### Table of volume per atom and formation energy for a set of crystals that contain antimony

Listed below are the volume per atom and formation energy of 10 crystals that contain antimony. All values are calculated, with LDA as the method and SIESTA 5.4.2 as the program.

```
crystal              structure  volume per atom (Å³)  formation energy (eV/atom)
WSb2                      Pnnm                 22.43                       0.432
Mg2AgSb                Heusler                 20.17                      -0.152
In4SbAs2N                   Pm                 25.45                      -0.083
AuGe2SbTe5                P3m1                 26.71                      -0.033
BiSb2AsTe4S2                Cm                 28.02                      -0.188
Cu3SbS4                  I-42m                 18.75                      -0.301
Na3Sb                 P6_3/mmc                 27.38                      -0.484
MgSb2                     Amm2                 25.54                      -0.063
PbSbO3        cubic perovskite                 14.53                      -1.350
BaCd2SbP                  P3m1                 26.84                      -0.551
```

A comparison of volume per atom and formation energy across the table reveals no clear trend. Of the crystals in the table, BiSb2AsTe4S2 has the largest volume per atom, at 28.02 Å³, and PbSbO3 the smallest, at 14.53 Å³. Volumes obtained with LDA are usually slightly smaller than measured ones, so the densities are slightly too high. It remains outside the scope of such calculations to show whether all these crystals can be made, and some are known only on paper.